# Computed values of change in volume per atom, density of states near the Fermi level and distance to the site's neighbours: point defects in crystals that contain nitrogen

Listed below are 8 point defects in crystals that contain nitrogen with their change in volume per atom, density of states near the Fermi level and distance to the site's neighbours, as obtained from r2SCAN+D3(BJ)-ATM calculations in the unnamed plane-wave code.

| crystal | crystal structure | defect | change in volume (%) | DOS within 0.4 eV of the Fermi level (states/eV per atom) | mean distance to neighbours (Å) |
|---|---|---|---|---|---|
| Sc5PN4 | R-3m | S-doped, cell of 40 atoms | 2.46 | 0.153 | 2.431 |
| Zr3HfNb2N6 | P-6m2 | 8.33% Sn | 0.79 | 0.320 | 2.392 |
| Zr3CN | R3c | F-doped, cell of 30 atoms | 0.17 | 0.530 | 2.392 |
| HfNbCN | R3m | 7.69% Zr | 0.13 | 0.306 | 2.282 |
| Hf3MoN4 | Pmn2_1 | 8.33% Nb | -0.69 | 0.330 | 2.245 |
| Ta3Mo3N4 | P4mm | 12.5% O | 0.13 | 0.308 | 2.216 |
| TaW2Mo2N5 | P3m1 | C-doped, cell of 40 atoms | 0.06 | 0.435 | 2.170 |
| Ti2N | I4_1/amd | 5% V | -0.81 | 0.474 | 2.010 |

The change in volume per atom is largest for S-doped Sc5PN4 (2.46 %) and smallest for Ti2N with 5% V (-0.81 %). Crystals with a larger change in volume per atom tend to have a larger distance to the site's neighbours. The tendency does not hold in every case. Compare Ta3Mo3N4 with 12.5% O and Hf3MoN4 with 8.33% Nb: the former has the larger change in volume per atom (0.13 % against -0.69 %), but its distance to the site's neighbours is smaller (2.216 Å against 2.245 Å).